Calculated with rSCAN in VASP 6.6.1, the effective electron mass, mean nearest-neighbour distance and density of 13 crystals that contain zinc are collected in the table below. Unlike the other columns, the mean atomic mass comes directly from the formula.

| crystal | electron mass (mₑ) | mean nearest-neighbour distance (Å) | mean atomic mass (u) | density (g/cm³) |
|---|---|---|---|---|
| ZnCd4Se5 (I-4m2) | 0.096 | 2.60 | 91 | 5.5 |
| ZnPt3O6 (Cmmm) | 1.652 | 2.01 | 75 | 11.0 |
| CaZnSe2 (P3m1) | 0.167 | 2.55 | 66 | 3.8 |
| Zn5TeSeS3 (Imm2) | 0.160 | 2.40 | 63 | 4.8 |
| MgZnSe2 (P3m1) | 0.159 | 2.48 | 62 | 4.2 |
| MgZn3Se2S2 (P3m1) | 0.181 | 2.40 | 55 | 4.2 |
| Mg2ZnCdSeS3 (Amm2) | 0.221 | 2.44 | 50 | 3.6 |
| MgZnSeS (P3m1) | 0.206 | 2.41 | 50 | 3.7 |
| MgZnW2O8 (P2) | 1.732 | 1.87 | 49 | 7.4 |
| ZnS (zinc blende) | 0.195 | 2.33 | 49 | 4.1 |
| ZnCd2F6 (P-3m1) | 0.404 | 2.21 | 45 | 6.1 |
| MgZnMo2O8 (P2) | 1.451 | 1.85 | 34 | 5.2 |
| MgZnAl4O8 (F-43m) | 0.384 | 1.91 | 23 | 4.1 |

In most cases, the crystals whose effective electron mass is larger have a smaller mean nearest-neighbour distance. Mg2ZnCdSeS3 and Zn5TeSeS3 go against this tendency. The effective electron mass of Mg2ZnCdSeS3 is larger (0.221 mₑ against 0.160 mₑ), but its mean nearest-neighbour distance is larger (2.44 Å against 2.40 Å). Effective electron mass averages 1.305 mₑ among the 4 crystals that contain oxygen and 0.199 mₑ among the others.